Crystals that contain ruthenium compared by volume per atom and formation energy

For 14 crystals that contain ruthenium, the table gives the volume per atom and formation energy as calculated with PET-OMat-S in UPET. Unlike the other columns, the mean atomic mass comes directly from the formula rather than from the calculations.

```
crystal             volume per atom (Å³)  mean atomic mass (u)  formation energy (eV/atom)
Ru2B3C (Pmn2_1)                      8.8                  41.1                      0.0305
NiRuSi4 (R-3m)                      14.3                  45.4                     -0.3331
Al5CoNi3Ru (Amm2)                   12.3                  47.1                     -0.6528
Al3Ni2Ru (Cmmm)                     12.6                  49.9                     -0.6808
VRuSi (P-62m)                       13.7                  60.0                     -0.4898
MnCo2RuGe2 (P-3m1)                  12.7                  69.9                     -0.2232
AlRu5 (P-62m)                       13.8                  88.7                     -0.0742
RhRu (WC type)                      13.9                 102.0                      0.0323
Ta3Al3Ru2 (Pmm2)                    15.8                 103.2                     -0.3280
YRu3Sn2 (P6/mmm)                    19.7                 104.9                     -0.1085
TiAgRuW (P4mm)                      16.3                 110.2                      0.0287
IrRu3 (Pmm2)                        13.9                 123.9                     -0.0407
CrCd2Pt2Ru (R3m)                    19.7                 128.0                      0.3494
Pt2Ru (Immm)                        14.9                 163.7                      0.0162
```

Although the volume per atom of VRuSi (13.7 Å³) is close to that of IrRu3 (13.9 Å³), the two differ clearly in mean atomic mass, with 60.0 u and 123.9 u. The mean atomic mass mostly increases along with the volume per atom: a larger volume per atom usually comes with a higher mean atomic mass. NiRuSi4 departs from this trend: its volume per atom is larger than that of MnCo2RuGe2 (14.3 Å³ against 12.7 Å³), yet its mean atomic mass is lower (45.4 u against 69.9 u). YRu3Sn2 and Pt2Ru form a further counterexample. Although YRu3Sn2 has the larger volume per atom (19.7 Å³ versus 14.9 Å³), it has a lower mean atomic mass, with 104.9 u against 163.7 u for Pt2Ru.